## Results for crystals of four elements: density, degree of spin polarisation near the Fermi level, basal-plane product of resistivity and mean free path and mean nearest-neighbour distance

We calculate density, degree of spin polarisation near the Fermi level, basal-plane product of resistivity and mean free path and mean nearest-neighbour distance for 8 crystals of four elements with PBEsol, using VASP 6.6.1, and list them below.

```
crystal	structure	density (g/cm³)	degree of spin polarisation (%)	basal-plane product of resistivity and mean free path (×10⁻¹⁶ Ω m²)	mean nearest-neighbour distance (Å)
MnFeCoNi	P3m1	9.33	20.1	5.25	2.3841
NiIrRuGe	P4mm	13.59	14.3	6.74	2.5504
ZrHfCrN3	I4mm	9.28	5.8	7.57	2.1111
TiTa2CN2	P-6m2	11.81	0.9	8.76	2.1929
HfFeCoNi	P4mm	11.22	65.3	10.09	2.4983
AlCoNiCu	I-4m2	7.70	62.2	11.23	2.4965
ZrCoNiSi2	I-4m2	6.62	9.8	12.29	2.3649
LuFe2B2C	I4/mmm	8.47	59.7	12.56	1.8447
```

A larger basal-plane product of resistivity and mean free path mostly comes with a lower density. Exceptions exist, among them TiTa2CN2 and MnFeCoNi. The basal-plane product of resistivity and mean free path of TiTa2CN2 is larger (8.76 ×10⁻¹⁶ Ω m² versus 5.25 ×10⁻¹⁶ Ω m²), while its density is higher (11.81 g/cm³ versus 9.33 g/cm³).